## Films that contain oxygen: surface energy and band gap

This report covers 9 films that contain oxygen. Their surface energy and band gap were obtained from PBE calculations carried out with FLEUR.

```
crystal        crystal structure    film  surface energy (J/m²)  band gap (eV)
CuO(101)                P4_2/mmc  10.2 Å                  0.585           0.00
CdO(110)             zinc blende  14.6 Å                  0.684           0.36
ZnO(001)               rock salt  13.0 Å                  0.601           0.71
NaLuO2(001)             I4_1/amd   5.0 Å                  0.784           2.81
Li2O(111)           antifluorite  10.7 Å                  0.536           3.16
MgO(001)               rock salt   4.2 Å                  0.880           3.34
LiAlO2(11-20)               R-3m  12.7 Å                  1.958           3.58
Y2O3(0001)                 P-3m1   5.9 Å                  0.691           3.86
SiO2(100)                 rutile   6.4 Å                  0.950           4.57
```

- In the band gap column the two ends are SiO2(100) and CuO(101): SiO2(100) has the largest band gap with 4.57 eV, and CuO(101) the smallest band gap with 0.00 eV.
- A higher surface energy is usually found in the crystals with a larger band gap, although not in every case.
- The tendency does not hold for Li2O(111) and CdO(110). The band gap of Li2O(111) is larger, 3.16 eV compared with 0.36 eV, but its surface energy, 0.536 J/m², is lower than that of CdO(110), 0.684 J/m².